For 14 bismuth-doped crystals, we calculated the change in volume per atom and substitution energy with r2SCAN+SOC, using the unnamed plane-wave code. The results are collected in the table below.

```
crystal     crystal structure                      defect  change in volume (%)  substitution energy (eV)
HfC                 rock salt  Bi-doped, cell of 32 atoms                   2.0                       8.8
TaC                 rock salt  Bi-doped, cell of 54 atoms                   1.6                       7.9
SiC                       R3m  Bi-doped, cell of 40 atoms                   3.4                       7.1
W2B                    I4/mcm  Bi-doped, cell of 24 atoms                   2.5                       5.9
CoSi2                fluorite  Bi-doped, cell of 24 atoms                   4.8                       3.5
NiSi                    P2_13  Bi-doped, cell of 32 atoms                   7.6                       3.4
Cu2ZnSnS4                 I-4  Bi-doped, cell of 40 atoms                   4.1                       3.2
AlRu                CsCl type  Bi-doped, cell of 32 atoms                   2.4                       3.2
Cu4SeO                  P-43m  Bi-doped, cell of 24 atoms                  −0.4                       2.9
Al                        fcc  Bi-doped, cell of 36 atoms                   3.3                       2.2
Mo3Sn                   Pm-3n  Bi-doped, cell of 32 atoms                   0.6                       2.0
CdCu2GeS4              Pmn2_1  Bi-doped, cell of 32 atoms                   3.4                       1.8
Cu2HgSnTe4              I-42m  Bi-doped, cell of 32 atoms                   2.3                       1.2
SrCuO2                 P4/mmm  Bi-doped, cell of 32 atoms                   3.9                       0.8
```

Among these crystals, Bi-doped HfC has the highest substitution energy, 8.8 eV, and Bi-doped SrCuO2 the lowest, 0.8 eV. The change in volume per atom does not follow the substitution energy in any evident way here. Taking only the 3 crystals that contain carbon, the mean substitution energy comes to 7.9 eV. Over all other entries it is 2.7 eV.